Here are 12 crystals that contain silicon with their formation energy, mean nearest-neighbour distance, maximum zone-centre phonon frequency without LO shift and minimum optical phonon frequency, all calculated with SevenNet-0+D3(BJ) in SevenNet.

| crystal | formation energy (eV/atom) | mean nearest-neighbour distance (Å) | max. phonon at Γ, no LO shift (cm⁻¹) | min. optical phonon at Γ (cm⁻¹) |
|---|---|---|---|---|
| In4SiSnO10 (Amm2) | -1.80 | 1.982 | 780.84 | -281.9 |
| Zr2SiSnO8 (Cmm2) | -2.73 | 1.932 | 791.42 | 86.2 |
| Si6GeC7 (R3m) | -0.22 | 1.889 | 855.23 | 90.7 |
| Mg4SiSnO8 (F-43m) | -2.61 | 1.877 | 770.80 | 156.5 |
| Mg4Si3GeN8 (P1) | -1.20 | 1.833 | 918.92 | 179.7 |
| SiGeO4 (Cmmm) | -2.24 | 1.814 | 892.95 | 195.9 |
| SiO2 (I4_1/amd) | -2.69 | 1.761 | 903.04 | 306.0 |
| ZrSi2GeO8 (I-4) | -2.53 | 1.721 | 885.69 | -71.4 |
| HfSi2GeO8 (I-4m2) | -2.61 | 1.699 | 1049.34 | -111.4 |
| SnSiO4 (P-6m2) | -2.02 | 1.691 | 1175.26 | -114.3 |
| TiSiO4 (F222) | -2.91 | 1.690 | 1098.87 | 15.9 |
| TiSiCO6 (P2) | -2.24 | 1.509 | 1208.34 | -114.1 |

Of all the crystals here, In4SiSnO10 comes out with the largest mean nearest-neighbour distance (1.982 Å), while TiSiCO6 has the smallest (1.509 Å). On the whole, the mean nearest-neighbour distance falls as the maximum zone-centre phonon frequency without LO shift rises: where the maximum zone-centre phonon frequency without LO shift is higher, the mean nearest-neighbour distance tends to be smaller. Mg4Si3GeN8 and ZrSi2GeO8 go against this: Mg4Si3GeN8 has the higher maximum zone-centre phonon frequency without LO shift (918.92 cm⁻¹ against 885.69 cm⁻¹), yet its mean nearest-neighbour distance is larger, 1.833 Å against 1.721 Å.

A negative phonon frequency in this table stands for an imaginary frequency. It indicates that the structure does not remain stable in this form.